For 7 sheets that contain sulfur I have computed the effective hole mass and effective electron mass with LDA (VWN), using FLEUR. The results are collected in the table below. The crystal structures used here had previously been relaxed with PBE+D3(BJ).

| crystal | form | hole mass (mₑ) | electron mass (mₑ) |
|---|---|---|---|
| SnSeS | 4 layers | 0.3 | 0.3 |
| WS2 | single layer | 0.4 | 0.3 |
| SnS2 | single layer | 0.4 | 0.4 |
| WSeS | 3 layers | 0.7 | 0.5 |
| MoS2 | 5 layers | 0.7 | 0.7 |
| Sb2S3 | 2 layers | 0.9 | 0.1 |
| PtS2 | 3 layers | 1.0 | 0.4 |

Of the crystals in the table, MoS2 has the largest effective electron mass, 0.7 mₑ, and Sb2S3 the smallest, 0.1 mₑ. Between effective hole mass and effective electron mass the table shows no evident connection.